Volume per atom and elastic constant C11 calculated for crystals that contain titanium

The table lists the volume per atom and elastic constant C11 of 15 crystals that contain titanium, as calculated with PBEsol in SIESTA.

```
crystal                    volume per atom (Å³)  C11 (GPa)
TiSnS4 (I-4)                              24.93      24.91
TiO2 (P6_222)                             19.35      98.66
Ba2TiSbS6 (P-3m1)                         23.87      98.86
TiAu (CsCl type)                          16.63     142.12
TiAlAu (half-Heusler)                     18.46     187.33
TiAl3 (I4/mmm)                            15.61     203.66
TiAl (P4/mmm)                             15.88     206.13
TiPtSi (half-Heusler)                     16.72     246.86
TiSnPb2O6 (Fm-3m)                         12.96     294.07
SrTiO3 (P4/mbm)                           11.84     348.69
SrTiO3 (cubic perovskite)                 11.84     362.63
TiO2 (I4_1/amd)                           11.32     362.68
TiRu (CsCl type)                          14.22     455.97
TiNb2MoN4 (P3m1)                          10.20     565.21
TiO2 (fluorite)                            9.15     627.14
```

Where the volume per atom is larger, the elastic constant C11 is, as a rule, lower. This tendency is not followed by TiRu and SrTiO3 (P4/mbm). Although TiRu has the larger volume per atom (14.22 Å³ against 11.84 Å³), its elastic constant C11 is higher (455.97 GPa against 348.69 GPa). Also inconsistent with the tendency are the values for TiPtSi and TiAl3. The elastic constant C11 of TiPtSi is higher (246.86 GPa against 203.66 GPa), even though TiPtSi has the larger volume per atom (16.72 Å³ against 15.61 Å³). Among the crystals listed, TiO2 (fluorite) has the highest elastic constant C11, at 627.14 GPa, and TiSnS4 the lowest, at 24.91 GPa.